We calculated the minimum direct gaps of 12 crystals that contain indium at the G0W0@PBE level with VASP 6.6.1. The values are listed in the table below. The structures employed here were taken from earlier relaxations performed with PBE. We note that the mean atomic mass follows from the composition and was not computed.

| crystal | structure | minimum direct gap (eV) | mean atomic mass (u) |
|---|---|---|---|
| In2Te3 | Imm2 | 0.799 | 122.5 |
| LiInTe2 | I4/mcm | 1.217 | 94.2 |
| InP | R-3m | 0.946 | 72.9 |
| Al2InAs3 | P3m1 | 1.341 | 65.6 |
| InAgO2 | P6_3/mmc | 1.958 | 63.7 |
| Cs2RbInF6 | Fm-3m | 8.785 | 58.0 |
| Ga3InP4 | R3m | 1.682 | 56.0 |
| YGa2InO6 | Cm | 3.306 | 43.9 |
| InF3 | ReO3 type | 7.707 | 43.0 |
| Sc3InN4 | P-6m2 | 1.807 | 38.2 |
| AlInO3 | R32 | 4.261 | 38.0 |
| InBO3 | R-3c | 4.876 | 34.7 |

Across the table, the minimum direct gap is largest for Cs2RbInF6 (8.785 eV) and smallest for In2Te3 (0.799 eV). Crystals with a larger minimum direct gap generally have a lower mean atomic mass, although the trend is not without exceptions. Cs2RbInF6 and Sc3InN4 depart from this trend: Cs2RbInF6 has the larger minimum direct gap (8.785 eV against 1.807 eV), yet its mean atomic mass is higher (58.0 u against 38.2 u).